Using GPAW with r2SCAN, we calculated the volume per atom and Fermi velocity of 10 crystals of three elements. The table summarizes the values.

```
crystal            volume per atom (Å³)  mean Fermi velocity (×10⁵ m/s)
NbAlC2 (P4/mmm)                    10.5                            4.91
TaCo2Ru (P4/mmm)                   12.8                            3.44
Ni2AuSn (F-43m)                    14.8                            6.17
NbW2Mo (P2/m)                      16.3                            7.81
Li2AgSb (Heusler)                  17.7                            5.91
LiMg2Zn (Heusler)                  17.9                           11.49
Li2MgIn (Heusler)                  18.6                           10.69
CoAuSn2 (P-3m1)                    19.3                            6.72
LiY2Al (Heusler)                   24.4                            2.39
HgPbTe2 (R-3m)                     31.3                            6.04
```

The highest Fermi velocity in the table belongs to LiMg2Zn (11.49 ×10⁵ m/s), and the lowest belongs to LiY2Al (2.39 ×10⁵ m/s). There is no clear connection between the Fermi velocity and the volume per atom of these crystals.